Films with (11-20) faces that contain nitrogen: electron affinity, surface energy and ionisation energy

This table lists the electron affinity, surface energy and ionisation energy of 6 films with (11-20) faces that contain nitrogen, as calculated with PBE in VASP 6.6.1.

| crystal | crystal structure | film | electron affinity (eV) | surface energy (J/m²) | ionisation energy (eV) |
|---|---|---|---|---|---|
| ZnSiN2(11-20) | R3m | 7.6 Å | 4.32 | 0.991 | 5.519 |
| HfAlN2F(11-20) | P-6m2 | 6.6 Å | 4.24 | 0.888 | 4.460 |
| Al2PN(11-20) | P3m1 | 5.2 Å | 3.96 | 0.668 | 5.382 |
| AlCuNCl(11-20) | P3m1 | 9.7 Å | 3.79 | 0.725 | 5.141 |
| Y3In2N5(11-20) | R-3m | 5.2 Å | 3.46 | 1.999 | 3.485 |
| YScInN3(11-20) | P3m1 | 6.7 Å | 2.89 | 1.792 | 3.796 |

Ionisation energy and surface energy tend to move in opposite directions here: a higher surface energy mostly comes with a lower ionisation energy. Not every pair follows this. For ZnSiN2(11-20), the surface energy is higher than for AlCuNCl(11-20) (0.991 J/m² against 0.725 J/m²), but the ionisation energy is higher (5.519 eV against 5.141 eV).

Of all entries, Y3In2N5(11-20) has the highest surface energy, at 1.999 J/m², and Al2PN(11-20) the lowest, at 0.668 J/m². Surface energy averages 0.760 J/m² among the 3 crystals that contain aluminium and 1.594 J/m² among the others.